## Formation energy and mean nearest-neighbour distance of crystals that contain aluminium

I ran PET-MAD-S 1.6 calculations in UPET for 15 crystals that contain aluminium. The table gives their formation energy and mean nearest-neighbour distance. The mean atomic mass is not a result of the calculations. It follows from the formula.

| crystal | structure | formation energy (eV/atom) | mean atomic mass (u) | mean nearest-neighbour distance (Å) |
|---|---|---|---|---|
| LaAlTe3 | I-4m2 | -1.109 | 109.7 | 2.8649 |
| Ba3Al2Sn2 | Immm | -0.650 | 100.5 | 3.0900 |
| AlAgTe2 | Pm | -0.071 | 97.5 | 2.7338 |
| AlIn2Sb2P | I-4m2 | -0.255 | 88.5 | 2.6319 |
| Zn2AlAgSe2S2 | Fmm2 | -0.873 | 61.0 | 2.3564 |
| AlGa2BAs4 | P3m1 | -0.236 | 59.6 | 2.3147 |
| Ti3AlGe | Pm-3m | 0.209 | 48.6 | 2.5232 |
| AlGaIn2N4 | R3m | -0.529 | 47.8 | 1.9888 |
| AlCu | Fd-3m | -0.070 | 45.3 | 2.6625 |
| AlGa3P4 | P3m1 | -0.567 | 45.0 | 2.3613 |
| Al6Cu2Ru | Cmcm | -0.251 | 43.3 | 2.5075 |
| Al2CdS4 | I-4 | -1.194 | 42.1 | 2.3009 |
| AlGa3As4N8 | P-4 | 0.051 | 40.5 | 1.9034 |
| YAl3N4 | Pm-3m | -1.146 | 28.2 | 2.1777 |
| AlB3PN3 | Cm | -0.749 | 16.6 | 1.5691 |

For formation energy, Ti3AlGe is at the top with 0.209 eV/atom. Al2CdS4 is at the bottom with -1.194 eV/atom. I see no clear relation between mean nearest-neighbour distance and formation energy in this table. The mean nearest-neighbour distance hardly differs between Zn2AlAgSe2S2 and AlGa2BAs4 (2.3564 Å and 2.3147 Å). The formation energy does: -0.873 eV/atom for Zn2AlAgSe2S2, -0.236 eV/atom for AlGa2BAs4.